We calculate the density and volume per atom of 6 crystals of space group P4/mmm with r2SCAN+rVV10, using VASP 6.6.1, and collect the results in the table below. The formula alone fixes the mean atomic mass, so this column does not come from the calculations.

```
crystal    density (g/cm³)  mean atomic mass (u)  volume per atom (Å³)
NaYSn2O6             5.809                    45                  12.7
Sr2HfNbO6            6.633                    54                  13.6
NaInO                5.283                    51                  16.1
NaScSn2O6            5.340                    40                  12.5
NaLaSn2O6            6.278                    50                  13.1
CdHgS2               7.632                    94                  20.5
```

As the mean atomic mass rises, the volume per atom tends to rise too. The tendency breaks for Sr2HfNbO6 and NaInO. With 54 u against 51 u, the mean atomic mass of Sr2HfNbO6 is higher, yet its volume per atom (13.6 Å³) is smaller than that of NaInO (16.1 Å³). The volume per atom ranges from 12.5 Å³ for NaScSn2O6 up to 20.5 Å³ for CdHgS2. If you average the volume per atom over the 3 crystals that contain tin, you get 12.8 Å³. For the remaining crystals you get 16.7 Å³. The series NaScSn2O6 12.5 Å³, NaYSn2O6 12.7 Å³, NaLaSn2O6 13.1 Å³ replaces one element by the next one down its group. The volume per atom grows at each step.